Calculations with SevenNet-0 in SevenNet 0.13.0 give the shear modulus and bulk modulus of the 13 crystals of three elements listed here.

```
crystal,shear modulus (GPa),bulk modulus (GPa)
NaLi3I4 (Pm-3m),8.3,16.6
LiAgS (I4/mmm),7.2,30.9
AlIn4As5 (I-4),19.6,46.0
Al2GaSb3 (P3m1),17.1,46.7
CdSnP2 (Amm2),12.8,49.1
Al8Cu3Ir (C2),6.0,94.9
Y3InN4 (R-3m),60.7,140.0
HfMnCo (Imma),38.8,141.4
ZrHf3O8 (P1),87.1,166.8
VSn3O8 (Immm),71.6,171.9
IrMoO5 (Amm2),41.4,176.3
Co6Ni5Ru3 (P3m1),55.3,219.6
Co3Ir5Mo8 (Fmm2),43.3,246.1
```

On the whole, the bulk modulus and the shear modulus rise together: where the bulk modulus is higher, the shear modulus is mostly higher too. Co3Ir5Mo8 and ZrHf3O8 go against this tendency. The bulk modulus of Co3Ir5Mo8 is higher (246.1 GPa against 166.8 GPa), while its shear modulus is lower: 43.3 GPa against 87.1 GPa. On average, the shear modulus is 66.7 GPa for the 3 crystals that contain oxygen and 26.9 GPa for the rest.